This entry covers 9 sheets that contain lead. Their ionisation energy, energy above the bulk and mean nearest-neighbour distance were calculated with PBE+D3(BJ), using GPAW 26.7.0.

| crystal | form | ionisation energy (eV) | energy above the bulk (J/m²) | mean nearest-neighbour distance (Å) |
|---|---|---|---|---|
| GePbAs2 | 2 layers | 4.7 | 0.68 | 2.583 |
| K2Pb3C3O9F2 | single layer | 5.1 | 0.52 | 1.708 |
| PbO | 2 layers | 4.7 | 0.41 | 2.245 |
| ZnPbSe2 | 2 layers | 5.6 | 0.34 | 2.592 |
| SnPbI6 | 2 layers | 6.1 | 0.23 | 2.944 |
| CdPbI4 | 2 layers | 6.1 | 0.21 | 3.060 |
| TiPbBr6 | single layer | 6.7 | 0.21 | 2.590 |
| PbI2 | 3 layers | 6.2 | 0.20 | 3.240 |
| TiPbI3Cl3 | single layer | 6.3 | 0.19 | 2.599 |

Of all entries, PbI2 shows the largest mean nearest-neighbour distance (3.240 Å). The smallest mean nearest-neighbour distance belongs to K2Pb3C3O9F2 (1.708 Å). The energy above the bulk tends to fall as the mean nearest-neighbour distance rises. Some crystals do not follow this. Compare CdPbI4 with TiPbI3Cl3. The mean nearest-neighbour distance of CdPbI4 is larger, at 3.060 Å versus 2.599 Å. Its energy above the bulk, at 0.21 J/m² versus 0.19 J/m², is higher all the same. GePbAs2 and ZnPbSe2 are close in mean nearest-neighbour distance: 2.583 Å and 2.592 Å. In energy above the bulk they are far apart: 0.68 J/m² and 0.34 J/m².